## Calculated mean nearest-neighbour distance, density and effective hole mass for crystals that contain magnesium

Listed here are the mean nearest-neighbour distance, density and effective hole mass of 20 crystals that contain magnesium. All values were obtained from PBEsol+U calculations run in VASP.

| crystal | structure | mean nearest-neighbour distance (Å) | density (g/cm³) | hole mass (mₑ) |
|---|---|---|---|---|
| BaSrMg4Sb4 | P2/m | 2.9771 | 4.363 | 0.22 |
| SrEuMg4Sb4 | P2/m | 2.9521 | 4.653 | 0.20 |
| SrYbMg4Sb4 | P2/m | 2.9254 | 4.910 | 0.19 |
| Mg2ZnHgTe4 | I-42m | 2.6905 | 5.334 | 0.23 |
| MgMnTeSe | Pmm2 | 2.6263 | 4.057 | 0.33 |
| MgZnAlCuTe4 | I-4 | 2.6166 | 5.012 | 0.34 |
| MgCr4CdSe8 | F-43m | 2.5591 | 5.196 | 0.47 |
| Ba3MgP2O | P4/mmm | 2.5572 | 3.899 | 0.34 |
| MgCd3Se2S2 | P3m1 | 2.5459 | 4.657 | 0.35 |
| Mg2ZnHgTe3S | Cm | 2.5107 | 5.171 | 0.29 |
| Mg2ZnHgTe2S2 | Fmm2 | 2.4756 | 4.914 | 0.28 |
| MgZnSi2Sb2As2 | C2 | 2.4755 | 4.427 | 0.15 |
| Mg2ZnHgTeS3 | Cm | 2.4136 | 4.595 | 0.37 |
| Mg2ZnHgS4 | I-42m | 2.3703 | 4.154 | 0.46 |
| Mg3Zn3SeS5 | P3m1 | 2.3532 | 3.328 | 0.45 |
| Mg3Cd2O5 | I4/mmm | 2.1605 | 5.615 | 0.68 |
| Mg2ZnCdO4 | P3m1 | 1.9806 | 4.745 | 1.09 |
| MgZnO2 | P-6m2 | 1.9737 | 4.777 | 1.09 |
| MgZnCo4O8 | F-43m | 1.8963 | 5.877 | 3.20 |
| MgAs2O6 | C2/m | 1.7408 | 4.006 | 3.03 |

The largest effective hole mass in the table is found for MgZnCo4O8 (3.20 mₑ), and the smallest effective hole mass for MgZnSi2Sb2As2 (0.15 mₑ). Where a crystal has a larger mean nearest-neighbour distance than another, its effective hole mass is in most cases smaller.

A counterexample is given by MgMnTeSe and MgZnSi2Sb2As2. Although MgMnTeSe has the larger mean nearest-neighbour distance (2.6263 Å against 2.4755 Å), a larger effective hole mass is obtained for it (0.33 mₑ against 0.15 mₑ). A further exception is found for MgCr4CdSe8 and Mg2ZnHgTe2S2: MgCr4CdSe8 has the larger mean nearest-neighbour distance of the two (2.5591 Å against 2.4756 Å), yet its effective hole mass is larger (0.47 mₑ against 0.28 mₑ). A mean effective hole mass of 1.57 mₑ is obtained for the 6 crystals that contain oxygen, compared with 0.31 mₑ for the others.